## Computed band gaps of crystals of two elements

The band gaps given here for 9 crystals of two elements were obtained by calculation, using B3LYP as implemented in Quantum ESPRESSO 7.5. The geometries were not relaxed with the method used for the values here, but with PBEsol. The column with the mean atomic mass is derived from the formula of each crystal rather than calculated.

\begin{tabular}{lrrr}
\hline
crystal & structure & mean atomic mass (u) & band gap (eV) \\
\hline
SiO2 & P3\_121 & 20.03 & 7.95 \\
Si3N4 & P6\_3/m & 20.04 & 6.36 \\
MgO & zinc blende & 20.15 & 5.65 \\
TiO2 & Fd-3m & 26.62 & 5.23 \\
SrO & rock salt & 51.81 & 5.22 \\
RbH & rock salt & 43.24 & 4.41 \\
CuI & zinc blende & 95.22 & 3.26 \\
CuCl & zinc blende & 49.50 & 2.83 \\
CuBr & zinc blende & 71.72 & 2.55 \\
\hline
\end{tabular}

There is a tendency, with some exceptions, for the mean atomic mass to be lower in crystals where the band gap is larger. SrO and RbH go against this tendency. The band gap of SrO (5.22 eV) is larger than that of RbH (4.41 eV), yet its mean atomic mass (51.81 u) is higher than the mean atomic mass of RbH (43.24 u).